Here we have 13 crystals that contain oxygen. For each one the table gives the effective electron mass, volume per atom and effective hole mass. These are calculated values, from PBEsol runs in VASP 6.6.1.

| crystal | structure | electron mass (mₑ) | volume per atom (Å³) | hole mass (mₑ) |
|---|---|---|---|---|
| Cs6Cl4O | R-3c | 0.389 | 37.4 | 5.35 |
| LuGa3O6 | Cm | 0.271 | 11.6 | 0.99 |
| Na3SbO4 | I-43m | 0.373 | 13.5 | 2.22 |
| LiCo2AuO4 | C2/m | 0.611 | 10.3 | 0.65 |
| Li4H8I3ClO4 | Pm | 0.343 | 13.8 | 0.67 |
| SrCaSn2O6 | Fm-3m | 0.208 | 13.2 | 0.98 |
| LaYH2O4 | Pm | 0.539 | 11.9 | 2.21 |
| MgSnO3 | C2/m | 0.278 | 12.3 | 2.75 |
| La2AlGaO6 | I4/m | 0.592 | 11.2 | 1.22 |
| Y2O3 | P-3m1 | 0.777 | 13.2 | 0.87 |
| AlGa2InO6 | P-3m1 | 0.242 | 10.7 | 1.62 |
| LaLu2YO6 | Pm | 0.586 | 13.6 | 1.08 |
| NbCuO3 | R-3c | 0.506 | 10.9 | 2.07 |

Start with the extremes. Cs6Cl4O has the largest volume per atom in the table, at 37.4 Å³. LiCo2AuO4 has the smallest, at 10.3 Å³. Look at the effective hole mass and volume per atom columns side by side. No clear trend appears in this set.

A word of caution. These calculations do not show whether a crystal can be made. Some of the crystals here exist only on paper.